The 11 crystals of three elements in the table were treated with PBE in VASP 6.6.1, and their minimum direct gap, elastic constant C12 and shear modulus are given as calculated.

```
crystal          structure  minimum direct gap (eV)  C12 (GPa)  shear modulus (GPa)
Cd3Br4F2            I4/mmm                     1.69       19.0                    9
Ba3CaBr8             Pm-3m                     3.89       14.1                    7
MgCd3O4               P3m1                     0.19       76.2                   22
GaIn2P3               P3m1                     0.42       38.7                   35
YScN2                 P3m1                     2.02      137.2                   50
ScAlN2                 R3m                     3.14      101.2                   58
MgSnO3    cubic perovskite                     1.87       83.5                   69
Cs2HfI6              Fm-3m                     2.23        5.1                    4
Zn4Te3Se               R3m                     0.60       30.3                   24
MgPbO3                 R3c                     0.92       90.6                   65
Cd2TeSe                R3m                     0.17       29.7                   14
```

No consistent trend links the shear modulus to the minimum direct gap here. A mean minimum direct gap of 0.68 eV is found for the 3 crystals that contain cadmium, compared with 1.89 eV for all others.